The table lists the elastic constant C44, bulk modulus and band gap of 10 crystals that contain fluorine, which we calculate with PBEsol in CP2K.

| crystal | C44 (GPa) | bulk modulus (GPa) | band gap (eV) |
|---|---|---|---|
| HgF2 (fluorite) | 8.6 | 100.1 | 0.68 |
| BaCdF4 (R-3m) | 30.6 | 77.4 | 3.64 |
| LaTeF (P4/nmm) | 35.9 | 75.1 | 0.39 |
| BaHgF4 (R-3m) | 23.2 | 74.2 | 2.09 |
| BaF2 (fluorite) | 20.6 | 60.5 | 6.69 |
| LiGaF4 (P-43m) | 27.2 | 42.8 | 5.36 |
| LiAlF4 (P-43m) | 27.9 | 40.0 | 6.90 |
| LiBF4 (P-43m) | 14.4 | 40.0 | 8.25 |
| Li3Cl2F (I4/mmm) | 25.3 | 32.6 | 6.01 |
| CsNaF2 (R-3m) | 19.7 | 31.5 | 5.59 |

Of all crystals listed, LaTeF shows the highest elastic constant C44, at 35.9 GPa, while HgF2 shows the lowest, at 8.6 GPa. We find no clear connection between the elastic constant C44 and the band gap of these crystals. Calculations with PBEsol usually give band gaps below the measured values.